# Mean nearest-neighbour distance and lattice parameter c of crystals of space group I-42d

The table below has 13 crystals of space group I-42d in it. The columns are mean nearest-neighbour distance and lattice parameter c. None of it is measured. It all comes from PBE+D3(BJ) runs in CP2K 2026.2.

```
crystal  mean nearest-neighbour distance (Å)   c (Å)
ZnCdTe2                                 2.70  12.565
LiGaTe2                                 2.65  11.870
CdSnAs2                                 2.65  12.081
InCuTe2                                 2.64  12.480
MgGeAs2                                 2.49  11.143
AlAgSe2                                 2.46  10.901
ZnGeAs2                                 2.45  11.249
CdSiAs2                                 2.44  10.961
SnS2                                    2.44  10.614
CuInS2                                  2.35  11.121
GaCuS2                                  2.29  10.528
AlCuS2                                  2.27  10.432
MgSiN2                                  1.84   7.985
```

Now compare the lattice parameter c with the mean nearest-neighbour distance. A larger lattice parameter c mostly comes with a larger mean nearest-neighbour distance. The trend isn't perfect. Compare CuInS2 with AlAgSe2. Lattice parameter c: 11.121 Å and 10.901 Å. Mean nearest-neighbour distance: 2.35 Å and 2.46 Å. So CuInS2 has the larger lattice parameter c, but its mean nearest-neighbour distance is smaller.